**On the maximum gap near the Fermi level and maximum atomic spin moment of point defects in crystals that contain aluminium**

The 14 point defects in crystals that contain aluminium in the following table are characterised by their maximum gap near the Fermi level and maximum atomic spin moment, each value being the result of a calculation with r2SCAN+rVV10 in VASP 6.6.1. Before these calculations were made, the structures had been relaxed with a different method, PBEsol.

```
crystal	crystal structure	defect	max. gap near the Fermi level (eV)	max. spin moment of an atom (μB)
AlInCdO4	R3m	In vacancy, cell of 27 atoms	1.444	0.4
Al4Bi2O9	Pbam	Bi vacancy, cell of 29 atoms	3.408	0.5
AlPO4	I-4	Pb-doped, −1% biaxial strain in the (001) plane, cell of 48 atoms	4.088	0.2
AlF3	R-3c	Al vacancy, cell of 31 atoms	8.020	0.4
Al2InP3	Imm2	P vacancy (next to 3 Al and 1 In), cell of 29 atoms	0.693	0.1
AlGa2InO6	R3	In vacancy, cell of 39 atoms	2.819	0.5
AlGaO3	R3c	Ga vacancy, cell of 39 atoms	4.119	0.5
Al3GaO6	R3	Ga vacancy, cell of 39 atoms	5.049	0.5
Na3AlP2	Ibam	Si-doped, cell of 24 atoms	1.004	0.2
Al2O3	R-3	Al vacancy (site 3 of 3), cell of 39 atoms	5.910	0.5
ScAl7N8	Cm	7.14% Hg	2.660	0.2
AlBiO3	R3c	Hg-doped, cell of 40 atoms	2.354	0.2
Zn3Al2S6	R3	In-doped, cell of 33 atoms	2.093	0.3
Al2AsP	R3m	As vacancy, +1.2% biaxial strain in the (0001) plane, cell of 27 atoms	1.452	0.1
```

The maximum gap near the Fermi level broadly follows the maximum atomic spin moment, so that crystals whose maximum atomic spin moment is larger tend to have a maximum gap near the Fermi level that is larger too. A departure from this tendency is seen for the In vacancy in AlInCdO4 and Pb-doped AlPO4. Of the two, the In vacancy in AlInCdO4 has the larger maximum atomic spin moment, 0.4 μB compared with 0.2 μB, whereas its maximum gap near the Fermi level, 1.444 eV, is smaller than the 4.088 eV of Pb-doped AlPO4. The Bi vacancy in Al4Bi2O9 and the Al vacancy in AlF3 form another such case. The maximum atomic spin moment of the Bi vacancy in Al4Bi2O9 (0.5 μB) is larger than that of the Al vacancy in AlF3 (0.4 μB), and still the maximum gap near the Fermi level of the Bi vacancy in Al4Bi2O9 is smaller, at 3.408 eV compared with 8.020 eV. Grouping the crystals shows a mean maximum gap near the Fermi level of 1.652 eV for the 3 that contain indium, set against 3.651 eV for all the others.